Using SIESTA 5.4.2 with PBEsol, the minimum direct gaps were calculated for 21 crystals that contain arsenic, and the table below presents them side by side. The structures used here were not relaxed with the same method but had been relaxed beforehand with r2SCAN. Unlike the other columns, the mean atomic mass is not computed from the calculations. It is fixed by the formula alone.

| crystal | minimum direct gap (eV) | mean atomic mass (u) |
|---|---|---|
| B3AsO6 (C2) | 4.850 | 20.33 |
| NaAs3H2O9 (P-1) | 2.957 | 26.25 |
| Mg2As2O7 (C2/m) | 3.318 | 28.22 |
| KAsF6 (R-3) | 5.289 | 28.50 |
| Al4AsP3 (Cm) | 1.605 | 34.47 |
| CaAlAsO (P6_3mc) | 2.412 | 39.50 |
| B3SbAsP (Cm) | 1.042 | 43.35 |
| Al5GaAs3P3 (P3m1) | 1.564 | 43.53 |
| Al7As6P (R3m) | 2.055 | 47.81 |
| TaAsO4 (P-4m2) | 1.486 | 53.31 |
| Al2Ga4As3P3 (P3m1) | 1.052 | 54.21 |
| Al5GaAs6 (P-4m2) | 1.408 | 54.51 |
| Al5GaAs6 (P3m1) | 1.413 | 54.51 |
| BaMg2AsP (P4mm) | 1.282 | 58.37 |
| Ga3AlAs4 (P3m1) | 0.714 | 66.98 |
| Ga7As6P (R3m) | 0.599 | 69.18 |
| Al7Sb6As (R3m) | 0.486 | 71.03 |
| In3AsP2 (P3m1) | 0.224 | 80.22 |
| LuMgCuAs2 (P3m1) | 1.175 | 82.53 |
| Ag3AsSe3 (R3c) | 1.170 | 90.78 |
| Au3AsSe3 (R3c) | 1.321 | 128.96 |

Of all the crystals in the table, KAsF6 has the largest minimum direct gap, at 5.289 eV, whereas In3AsP2 has the smallest minimum direct gap, at 0.224 eV. As a tendency, the crystals whose minimum direct gap is larger show a lower mean atomic mass, even if a few do not fit. Compare Au3AsSe3 with Ga3AlAs4: Au3AsSe3 has the larger minimum direct gap, 1.321 eV against 0.714 eV, while its mean atomic mass of 128.96 u is higher than the 66.98 u of Ga3AlAs4. A further exception is Al5GaAs6 (P-4m2): its minimum direct gap of 1.408 eV is larger than the 1.042 eV of B3SbAsP, yet its mean atomic mass, 54.51 u, is higher than that of B3SbAsP, 43.35 u. If we separate out the 5 crystals that contain oxygen, their mean minimum direct gap is 3.005 eV, while the others average 1.400 eV.